# A worked example: maximum gap near the Fermi level, maximum shift of a host atom and outward shift of the neighbours in point defects in crystals that contain selenium

Each row of the table is one of 12 point defects in crystals that contain selenium, and the columns give the maximum gap near the Fermi level, maximum shift of a host atom and outward shift of the neighbours. These values were obtained by calculation with LDA in VASP 6.6.1.

| crystal | crystal structure | defect | max. gap near the Fermi level (eV) | max. shift of a host atom (Å) | mean outward shift of neighbours (Å) |
|---|---|---|---|---|---|
| Mg4Te3Se | P3m1 | Mg vacancy (site 2 of 4), −1% biaxial strain in the (0001) plane, cell of 31 atoms | 1.692 | 0.37 | -0.28 |
| K2Se | antifluorite | Se vacancy, cell of 23 atoms | 1.431 | 0.08 | 0.08 |
| Sn4SeS7 | R3m | Se-on-Sn antisite (next to 6 S), cell of 24 atoms | 0.715 | 0.05 | -0.04 |
| HfSeS | – | Hf vacancy, sheet, cell of 35 atoms | 0.676 | 0.26 | 0.10 |
| CdSe | wurtzite | Cd vacancy, cell of 35 atoms | 0.609 | 0.29 | -0.25 |
| ScBiTeSeS | – | Se-on-S antisite (next to 2 Bi and 4 Sc), sheet, cell of 20 atoms | 0.535 | 0.09 | 0.05 |
| BiSbTeSe2 | – | Bi-on-Te antisite (next to 4 Bi and 2 Sb), sheet, cell of 20 atoms | 0.529 | 0.12 | -0.01 |
| ZnCdSeS | P3m1 | Se-on-S antisite, −1.5% biaxial strain in the (0001) plane, cell of 36 atoms | 0.484 | 0.09 | 0.09 |
| CuBiSeO | P4/nmm | Bi vacancy, cell of 31 atoms | 0.483 | 0.17 | 0.17 |
| HfSn2Se2S4 | P3m1 | Se-on-Sn antisite (next to 3 S and 3 Se), cell of 36 atoms | 0.478 | 0.03 | -0.03 |
| GeSb2Te3Se | – | Te vacancy (next to 3 Ge), sheet, cell of 27 atoms | 0.361 | 0.24 | 0.24 |
| MgHgSe2 | Cm | Mg vacancy, +2% biaxial strain in the (10-10) plane, cell of 35 atoms | 0.244 | 0.28 | -0.19 |

The largest maximum shift of a host atom belongs to the Mg vacancy in Mg4Te3Se (0.37 Å), the smallest to the Se-on-Sn antisite in HfSn2Se2S4 (0.03 Å). For outward shift of the neighbours and maximum shift of a host atom, this table shows no clear relation.